We calculate the formation energy, band gap and density of 7 crystals that contain sulfur with PBE+D3(BJ), using CP2K 2026.2, and collect the values in the table below.

```
crystal             formation energy (eV/atom)  band gap (eV)  density (g/cm³)
Hg5TeSe2S2 (I-4m2)                     -0.1884          0.000             7.65
Hg4Te2SeS (Pm)                         -0.1108          0.000             7.63
Sn4TeSe2S5 (Pm)                        -0.3839          0.000             5.17
Lu2MgS4 (spinel)                       -2.0335          1.739             5.15
Sn3SeS5 (R3)                           -0.4674          0.775             4.76
ZnS (P6_3mc)                           -0.9113          2.110             4.14
Mg6SeSO4 (P-3m1)                       -1.9831          0.000             3.55
```

Mg6SeSO4 marks the lower end of the density values with 3.55 g/cm³, and Hg5TeSe2S2 the upper end with 7.65 g/cm³. The table shows a tendency for the formation energy to increase along with the density.

Counter to this tendency, the formation energy of Lu2MgS4 (-2.0335 eV/atom) is lower than that of ZnS (-0.9113 eV/atom), even though the density of Lu2MgS4 is higher (5.15 g/cm³ vs 4.14 g/cm³). The density hardly separates Sn4TeSe2S5 (5.17 g/cm³) from Lu2MgS4 (5.15 g/cm³), while the formation energy does: -0.3839 eV/atom against -2.0335 eV/atom. Averaged over the 3 crystals that contain tellurium, the density is 6.82 g/cm³, compared with 4.40 g/cm³ for the rest.